Computed distance to the site's neighbours and change in volume per atom for point defects in crystals that contain nickel

The entries in the table are the distance to the site's neighbours and change in volume per atom of 12 point defects in crystals that contain nickel, computed with PET-OMat-S in UPET 0.3.1.

```
crystal    crystal structure                      defect  mean distance to neighbours (Å)  change in volume (%)
NiS                NiAs type                    16.7% Au                            2.601                 7.152
CoNi3Si8                R-3m                    12.5% As                            2.433                 3.922
TiNiSi2               P4/mmm  Zr-doped, cell of 32 atoms                            2.711                 1.780
CoNiPd                  P3m1                      25% Mn                            2.619                 1.528
Co5NiS8                F-43m  Cu-doped, cell of 56 atoms                            2.245                 0.589
FeNiB2                Pmn2_1                    12.5% Mn                            2.131                 0.316
AlNi3             Cu3Au type  Cu-doped, cell of 32 atoms                            2.528                 0.315
Co3Ni4Cu3               P3m1                    11.1% Fe                            2.486                 0.251
ScNi2            cubic Laves  Co-doped, cell of 24 atoms                            2.428                -0.115
FeNi6Pt               P4/mmm  Ir-doped, cell of 32 atoms                            2.551                -0.234
Ti4NiRu5              P4/mmm                      10% Fe                            2.758                -0.600
NiMoP2              P6_3/mmc  Mn-doped, cell of 32 atoms                            2.478                -0.780
```

Between the distance to the site's neighbours and the change in volume per atom there is no clear relation in this table.